The table lists 12 point defects in crystals that contain nitrogen with their outward shift of the neighbours and maximum shift of a host atom. I calculated all values with PET-OMat-S in UPET 0.3.1.

| crystal | crystal structure | defect | mean outward shift of neighbours (Å) | max. shift of a host atom (Å) |
|---|---|---|---|---|
| Si2GeN4 | I-42d | Si-on-Ge antisite, cell of 28 atoms | -0.1 | 0.093 |
| YScInN3 | I4mm | Sc-on-Y antisite, cell of 30 atoms | -0.1 | 0.087 |
| Si3Ge3N8 | Pm | N vacancy (site 1 of 8), cell of 27 atoms | -0.1 | 0.232 |
| NaSi2N3 | Cmc2_1 | N vacancy (5-fold site), cell of 35 atoms | 0.0 | 0.113 |
| TaNbCN | P3m1 | Ta-on-Nb antisite, cell of 36 atoms | 0.0 | 0.065 |
| MoN | P6_3/mmc | N vacancy, cell of 31 atoms | 0.0 | 0.062 |
| SiGe5N8 | Pm | Ge vacancy (site 2 of 5), cell of 27 atoms | 0.0 | 0.132 |
| ZrN | NiAs type | N vacancy, +1.5% biaxial strain in the (0001) plane, cell of 35 atoms | 0.0 | 0.066 |
| Zr3HfN4 | I4/mmm | Zr-on-Hf antisite, cell of 32 atoms | 0.0 | 0.044 |
| YSc2In3N6 | Cm | Y-on-Sc antisite (site 1 of 2), cell of 24 atoms | 0.1 | 0.072 |
| ZrTiN2 | R-3m | Ti vacancy, cell of 27 atoms | 0.1 | 0.121 |
| Sc2AlInN4 | P-4m2 | Al vacancy, cell of 31 atoms | 0.3 | 0.334 |

In this table, the outward shift of the neighbours and the maximum shift of a host atom show no clear relation. Of all entries, the Al vacancy in Sc2AlInN4 shows the largest maximum shift of a host atom, 0.334 Å. At the other end is the Zr-on-Hf antisite in Zr3HfN4, with 0.044 Å.